A computational survey of lattice parameter a and density in crystals of space group Fdd2 that contain sulfur

Using PET-MAD-S 1.6 within UPET, we calculated the lattice parameter a and density of 6 crystals of space group Fdd2 that contain sulfur. The results are collected in the table. The mean atomic mass requires no calculation and is obtained from the chemical formula.

```
crystal	a (Å)	mean atomic mass (u)	density (g/cm³)
TiP2S6	7.99	34	2.14
ZrP2S6	7.99	38	2.28
HfP2S6	8.04	48	2.90
Ag2S3	12.27	62	4.42
NaBiS2	8.10	74	5.14
In2TeS	10.21	97	5.49
```

Among the crystals considered, In2TeS has the highest density (5.49 g/cm³), while TiP2S6 has the lowest (2.14 g/cm³). The mean atomic mass and the density produce identical orderings of all crystals in the table. The 3 crystals that contain phosphorus have a mean density of 2.44 g/cm³, compared with 5.02 g/cm³ for the remaining entries.